# Crystals that contain carbon: mean nearest-neighbour distance, density and formation energy

Below are 14 crystals that contain carbon. Their mean nearest-neighbour distance, density and formation energy were calculated using PBE as implemented in CP2K 2026.2. Unlike the other columns, the mean atomic mass comes straight from the formula rather than from the calculations.

\begin{tabular}{lrrrrr}
\hline
crystal & structure & mean nearest-neighbour distance (Å) & density (g/cm³) & mean atomic mass (u) & formation energy (eV/atom) \\
\hline
Si5Ge5SnC & Cm & 2.273 & 4.2 & 53 & 0.16 \\
ZrSiC2 & R3m & 1.983 & 4.4 & 36 & 0.00 \\
Si4GeSn2PbC4 & Cm & 2.073 & 5.2 & 56 & 0.48 \\
Si3Sn5C2 & Cm & 2.258 & 5.4 & 70 & 0.46 \\
Sn3C & R3m & 2.401 & 6.2 & 92 & 0.60 \\
HfTi2C3 & C2/m & 2.194 & 7.9 & 52 & -0.93 \\
Nb3Ru2C2N3 & Amm2 & 2.197 & 8.5 & 55 & -0.32 \\
ZrHfTiCN2 & Amm2 & 2.225 & 8.6 & 60 & -1.54 \\
Ta2Nb3C5 & Amm2 & 2.263 & 10.1 & 70 & -0.23 \\
TaCrC2 & P4/mmm & 2.161 & 10.4 & 64 & -0.28 \\
Hf5P3CN & Cm & 2.324 & 10.7 & 101 & -1.23 \\
Hf2CN & P-3m1 & 2.281 & 13.2 & 96 & -1.36 \\
Hf2Ta3C5 & R-3m & 2.249 & 13.8 & 96 & -0.88 \\
Ta3CN2 & R32 & 2.236 & 14.7 & 97 & -0.98 \\
\hline
\end{tabular}

- Of these crystals, Ta3CN2 has the highest density, at 14.7 g/cm³, whilst Si5Ge5SnC has the lowest density, at 4.2 g/cm³.
- The mean atomic mass generally follows the density: where one is higher, the other is usually higher.
- One exception is HfTi2C3, whose density of 7.9 g/cm³ is higher than the 5.2 g/cm³ of Si4GeSn2PbC4, whilst its mean atomic mass, 52 u, is lower than 56 u.
- Si4GeSn2PbC4 has heavier atoms than HfTi2C3, but at 17.92 Å³ per atom against 10.91 Å³ they are spread out enough to make it the less dense crystal.
- Splitting the table, the 4 crystals that contain silicon give a mean density of 4.8 g/cm³, the remainder 10.4 g/cm³.

The densities here may be slightly low, since PBE usually gives volumes slightly larger than measured.